The table lists maximum shift of a host atom and defect formation energy for 15 phosphorus vacancies. All values were calculated with PBEsol in GPAW.

| crystal | crystal structure | defect | max. shift of a host atom (Å) | defect formation energy (eV) |
|---|---|---|---|---|
| Sr3P4 | Fdd2 | P vacancy (7-fold site), cell of 27 atoms | 0.2 | 1.7 |
| FePI | Pmn2_1 | P vacancy, cell of 23 atoms | 0.3 | 2.9 |
| AlIn2SbP2 | Imm2 | P vacancy (next to 2 Al and 2 In), cell of 29 atoms | 0.6 | 2.9 |
| ZrCuSiP | P4/nmm | P vacancy, cell of 31 atoms | 0.1 | 2.5 |
| BP | zinc blende | P vacancy, cell of 53 atoms | 0.1 | 5.7 |
| InP | zinc blende | P vacancy, cell of 31 atoms | 0.3 | 2.3 |
| Nb2AsP | Cm | P vacancy (site 2 of 2), cell of 23 atoms | 0.1 | 4.8 |
| AsP | – | P vacancy (site 2 of 3), sheet, cell of 35 atoms | 1.6 | 1.0 |
| Al2SbP | P-4m2 | P vacancy, cell of 31 atoms | 0.5 | 3.5 |
| AlInP2 | P-4m2 | P vacancy, cell of 31 atoms | 0.5 | 3.3 |
| InB2AsP2 | I-4m2 | P vacancy, cell of 29 atoms | 0.5 | 1.2 |
| AlIn3P4 | P-43m | P vacancy, cell of 31 atoms | 0.4 | 2.9 |
| SiP2 | Pa-3 | P vacancy, cell of 23 atoms | 0.2 | 2.0 |
| Al4AsP3 | Cm | P vacancy (site 3 of 3), cell of 31 atoms | 0.6 | 4.0 |
| Y3InP4 | Pm-3m | P vacancy (next to 6 Y), cell of 31 atoms | 0.1 | 3.1 |

In this table, maximum shift of a host atom and defect formation energy show no clear relation. Defect formation energy ranges from 1.0 eV for the P vacancy in AsP up to 5.7 eV for the P vacancy in BP.

Each defect is neutral, and atoms added or removed are exchanged with the pure elements.